**Crystals of three elements: effective electron mass and minimum direct gap**

This section reports effective electron mass and minimum direct gap of 10 crystals of three elements, computed with PBE+rVV10L+U in VASP. The crystal structures had been relaxed with PBEsol before these calculations. Mean atomic masses in the table are derived from the formulae, not from the calculations.

| crystal | structure | electron mass (mₑ) | minimum direct gap (eV) | mean atomic mass (u) |
|---|---|---|---|---|
| Si3GeO8 | C2 | 0.6 | 4.548 | 23.74 |
| CdGeN2 | R-3m | 0.1 | 0.956 | 53.26 |
| ZrSi3O8 | C2 | 0.6 | 5.118 | 25.29 |
| Cu5Br2Cl3 | Immm | 0.2 | 1.550 | 58.39 |
| HfSi3O8 | C2 | 0.6 | 5.032 | 32.56 |
| ZnGeN2 | R-3m | 0.3 | 1.270 | 41.51 |
| MgGeN2 | R-3m | 0.4 | 2.872 | 31.24 |
| Ag5Br2Cl3 | Immm | 0.2 | 0.833 | 80.55 |
| Na5Br2Cl3 | Immm | 0.4 | 4.265 | 38.11 |
| TiSi3O8 | C2 | 5.7 | 5.046 | 21.68 |

Crystals with a larger effective electron mass tend to have a larger minimum direct gap as well, though not in every case. The tendency does not hold for ZnGeN2 compared with Cu5Br2Cl3. With a larger effective electron mass (0.3 mₑ, against 0.2 mₑ for Cu5Br2Cl3), ZnGeN2 has a smaller minimum direct gap, 1.270 eV against 1.550 eV.